## Calculated formation energy, lattice parameter a and density for crystals of space group P3m1 that contain carbon

The formation energy, lattice parameter a and density given here for 7 crystals of space group P3m1 that contain carbon are results of PET-MAD-S 1.6 calculations carried out with UPET 0.3.1.

| crystal | formation energy (eV/atom) | a (Å) | density (g/cm³) |
|---|---|---|---|
| Ge2SnPb4C3 | 1.042 | 3.62 | 8.32 |
| Zr5Ge3PbC3 | −0.108 | 3.51 | 6.07 |
| Zr2HfCN2 | −1.720 | 3.26 | 9.02 |
| SiSnC | 0.482 | 3.64 | 5.08 |
| Ge2Sn3C | 0.477 | 4.06 | 5.84 |
| Hf2TiC2N | −1.416 | 3.19 | 10.67 |
| HfSi7C8 | −0.259 | 3.14 | 4.44 |

Where the formation energy is higher, the lattice parameter a is usually larger too. An exception is Ge2SnPb4C3: its formation energy is higher than that of Ge2Sn3C (1.042 eV/atom against 0.477 eV/atom), yet its lattice parameter a is smaller (3.62 Å against 4.06 Å). The largest lattice parameter a in the table is found for Ge2Sn3C (4.06 Å), the smallest for HfSi7C8 (3.14 Å).